Computed net spin moment per atom and band gap on the k-point mesh for crystals of space group Cc that contain fluorine

This entry records the net spin moment per atom and band gap on the k-point mesh of 10 crystals of space group Cc that contain fluorine. The values came from r2SCAN calculations run in VASP 6.6.1. Structures used here came from an earlier relaxation with PBE+U. Gaps under 0.1 eV are given as zero. Unlike the other columns, the mean atomic mass followed directly from the formula.

```json
[
  {"crystal": "ZnCdFeF6", "net moment per atom (μB)": 0.45, "mean atomic mass (u)": 39, "gap on the k-point mesh (eV)": 0.0},
  {"crystal": "CaLiMnF6", "net moment per atom (μB)": 0.44, "mean atomic mass (u)": 24, "gap on the k-point mesh (eV)": 0.9},
  {"crystal": "BaCoNiF6", "net moment per atom (μB)": 0.11, "mean atomic mass (u)": 41, "gap on the k-point mesh (eV)": 1.9},
  {"crystal": "BaMnAgF6", "net moment per atom (μB)": 0.45, "mean atomic mass (u)": 46, "gap on the k-point mesh (eV)": 1.0},
  {"crystal": "Ba2CrOF6", "net moment per atom (μB)": 0.20, "mean atomic mass (u)": 46, "gap on the k-point mesh (eV)": 0.3},
  {"crystal": "Sr2CrOF6", "net moment per atom (μB)": 0.20, "mean atomic mass (u)": 36, "gap on the k-point mesh (eV)": 0.4},
  {"crystal": "KZn3CoF9", "net moment per atom (μB)": 0.21, "mean atomic mass (u)": 33, "gap on the k-point mesh (eV)": 1.8},
  {"crystal": "Ba2VOF6", "net moment per atom (μB)": 0.10, "mean atomic mass (u)": 46, "gap on the k-point mesh (eV)": 0.9},
  {"crystal": "Ca2CrOF6", "net moment per atom (μB)": 0.20, "mean atomic mass (u)": 26, "gap on the k-point mesh (eV)": 0.5},
  {"crystal": "RbCd3CoF9", "net moment per atom (μB)": 0.21, "mean atomic mass (u)": 47, "gap on the k-point mesh (eV)": 0.4}
]
```

No clear tendency linked the band gap on the k-point mesh to the net spin moment per atom among these crystals. The mean band gap on the k-point mesh was 1.4 eV among the 3 crystals that contain cobalt and 0.6 eV among the rest.